## Density of states near the Fermi level and Fermi velocity across crystals of two elements

The following table gathers the density of states near the Fermi level and Fermi velocity of 7 crystals of two elements. All values come from calculations with r2SCAN, carried out in GPAW 26.7.0. The starting point for these calculations was a set of structures already relaxed with rev-vdW-DF2.

```
crystal  structure  DOS within 0.2 eV of the Fermi level (states/eV per atom)  mean Fermi velocity (×10⁵ m/s)
ReTe2    CdI2 type                                                       0.58                           4.765
WP2         I4/mmm                                                       0.54                           6.989
PtTe          R-3m                                                       0.46                           8.075
GaTe     rock salt                                                       0.39                          11.384
PtTe2    CdI2 type                                                       0.39                           5.741
TaC            R3m                                                       0.32                           3.157
CuO      rock salt                                                       0.73                           4.631
```

Setting the density of states near the Fermi level beside the Fermi velocity, we see no recognizable trend in the values of this table. The density of states near the Fermi level ranges from 0.32 states/eV per atom for TaC up to 0.73 states/eV per atom for CuO.